Below are 8 films with (11-20) faces that contain tin with their mean nearest-neighbour distance and surface energy, calculated with MACE-MPA-0 using MACE.

| crystal | crystal structure | film | mean nearest-neighbour distance (Å) | surface energy (J/m²) |
|---|---|---|---|---|
| SnPb4Te2Se3(11-20) | R3m | 4.5 Å | 2.8936 | 0.1 |
| InPdSn(11-20) | P3m1 | 5.1 Å | 2.6972 | 0.6 |
| Cd2SnPb2S5(11-20) | R3m | 6.0 Å | 2.6300 | 0.3 |
| SnP(11-20) | P-3m1 | 8.3 Å | 2.4017 | 0.4 |
| GeSn2C(11-20) | R3m | 7.8 Å | 2.2945 | 0.6 |
| CaSnO3(11-20) | R-3 | 11.0 Å | 2.1085 | 1.1 |
| Si3GeSn2C4(11-20) | R3m | 5.1 Å | 1.9667 | 1.1 |
| SnC(11-20) | P3m1 | 7.2 Å | 1.9065 | 0.7 |

Where the mean nearest-neighbour distance is larger, the surface energy is usually lower. Compare InPdSn(11-20) and SnP(11-20). The mean nearest-neighbour distance is 2.6972 Å for InPdSn(11-20) and 2.4017 Å for SnP(11-20), so InPdSn(11-20) has the larger mean nearest-neighbour distance. Still, its surface energy of 0.6 J/m² is higher than the 0.4 J/m² of SnP(11-20). The range of mean nearest-neighbour distance runs from 1.9065 Å for SnC(11-20) up to 2.8936 Å for SnPb4Te2Se3(11-20).